**Calculated mean nearest-neighbour distance, density and lattice parameter c of crystals of space group P-42m that contain arsenic**

Calculations with SevenNet-0 in SevenNet gave the mean nearest-neighbour distance, density and lattice parameter c of 7 crystals of space group P-42m that contain arsenic, which are collected in the table below.

| crystal | mean nearest-neighbour distance (Å) | density (g/cm³) | c (Å) |
|---|---|---|---|
| Al2InAsN4 | 1.98 | 4.823 | 4.80 |
| Al4SbAsP2 | 2.44 | 3.268 | 5.75 |
| Ga4SbAsP2 | 2.44 | 4.791 | 5.77 |
| ZrCoAs | 2.53 | 7.214 | 5.64 |
| In4SbAsP2 | 2.65 | 5.038 | 6.24 |
| In4SbAs2P | 2.66 | 5.197 | 6.20 |
| Li2AuAsTe4 | 2.70 | 5.344 | 6.49 |

On the whole, where the mean nearest-neighbour distance was larger, the lattice parameter c was larger too. One exception was ZrCoAs, whose mean nearest-neighbour distance of 2.53 Å was larger than the 2.44 Å of Ga4SbAsP2, while its lattice parameter c, 5.64 Å, was smaller than that of Ga4SbAsP2, 5.77 Å.